The table below lists the formation energy and minimum direct gap of 14 crystals of space group Pm, all calculated with PBE in CP2K.

<table>
<tr><th>crystal</th><th>formation energy (eV/atom)</th><th>minimum direct gap (eV)</th></tr>
<tr><td>TiSi2SnO8</td><td>-2.280</td><td>1.5</td></tr>
<tr><td>Zr3HfO8</td><td>-3.450</td><td>4.3</td></tr>
<tr><td>YAl3O6</td><td>-3.022</td><td>3.7</td></tr>
<tr><td>Si3Ge5</td><td>0.030</td><td>0.3</td></tr>
<tr><td>ZrSi2N4</td><td>-1.014</td><td>2.2</td></tr>
<tr><td>ZrZnAl2N4</td><td>-1.092</td><td>2.4</td></tr>
<tr><td>Ga3AlN4</td><td>-0.690</td><td>2.2</td></tr>
<tr><td>AlGa2BP4</td><td>-0.353</td><td>0.8</td></tr>
<tr><td>Sc2AlGaN4</td><td>-1.258</td><td>2.7</td></tr>
<tr><td>Si2GeSn3N8</td><td>-0.051</td><td>1.4</td></tr>
<tr><td>Ga3In4BN8</td><td>-0.075</td><td>0.3</td></tr>
<tr><td>ZrSi2GeO8</td><td>-2.360</td><td>1.5</td></tr>
<tr><td>ZrSi2Ge3N8</td><td>-0.522</td><td>2.2</td></tr>
<tr><td>YGa2BN4</td><td>-0.611</td><td>1.9</td></tr>
</table>

Looking down the formation energy column, the largest value belongs to Si3Ge5 (0.030 eV/atom) and the smallest to Zr3HfO8 (-3.450 eV/atom). As a rule of thumb, the formation energy tends to be lower where the minimum direct gap is larger. There are exceptions.

Not all crystals follow this pattern. The minimum direct gap is larger for ZrSi2N4 (2.2 eV) than for ZrSi2GeO8 (1.5 eV), whereas the formation energy of ZrSi2N4 (-1.014 eV/atom) is higher than that of ZrSi2GeO8 (-2.360 eV/atom). Taking the 4 crystals that contain oxygen on their own, their formation energy averages -2.778 eV/atom. For the remaining crystals the mean is -0.564 eV/atom. A calculation of this kind cannot tell us whether a crystal can be made, and some of the crystals listed here exist only on paper.